The mean nearest-neighbour distance and elastic constant C44 given here for 12 crystals of the Cu3Au type that contain platinum are calculated values (EAM, LAMMPS).

```
crystal  mean nearest-neighbour distance (Å)  C44 (GPa)
AuPt3                                   2.84         58
TiPt3                                   2.80         63
Ag3Pt                                   2.82         64
AlPt3                                   2.77         75
Cu3Pt                                   2.56         84
AgPt3                                   2.77         84
Fe3Pt                                   2.57         84
Co3Pt                                   2.56         88
NiPt3                                   2.70         96
FePt3                                   2.70        101
Ni3Pt                                   2.53        104
CoPt3                                   2.70        104
```

Of the crystals in the table, AuPt3 has the largest mean nearest-neighbour distance (2.84 Å) and Ni3Pt the smallest mean nearest-neighbour distance (2.53 Å). In general, the mean nearest-neighbour distance is smaller where the elastic constant C44 is higher. Although the elastic constant C44 of FePt3 (101 GPa) is higher than that of Cu3Pt (84 GPa), the mean nearest-neighbour distance of FePt3 (2.70 Å) is larger than that of Cu3Pt (2.56 Å). CoPt3 and Co3Pt also depart from the trend. CoPt3 has the higher elastic constant C44 (104 GPa against 88 GPa) but the larger mean nearest-neighbour distance (2.70 Å against 2.56 Å).